## Crystals of space group P3m1 that contain selenium: lattice parameter a, formation energy and band gap

The following data cover 7 crystals of space group P3m1 that contain selenium. Their lattice parameter a, formation energy and band gap were calculated with rSCAN, using GPAW.

```
crystal,a (Å),formation energy (eV/atom),band gap (eV)
Ni2SeS,3.640,-0.306,0.000
Cd3Te2Se,4.532,-0.604,0.695
Mn2SeS,4.097,-0.933,0.750
Zn3Te2Se,4.216,-0.635,1.096
CdPbSe2,4.350,-0.569,1.191
MgZn2Se3,4.061,-1.042,2.095
MgZnSe2,4.094,-1.144,2.289
```

There is a general tendency for a larger band gap to be accompanied by a lower formation energy. CdPbSe2 is an exception: its band gap is larger than that of Mn2SeS (1.191 eV against 0.750 eV), yet its formation energy is higher (−0.569 eV/atom against −0.933 eV/atom). Taking the 3 crystals that contain zinc separately gives a mean band gap of 1.827 eV, while the remaining crystals average 0.659 eV. The band gap ranges from 0.000 eV for Ni2SeS to 2.289 eV for MgZnSe2.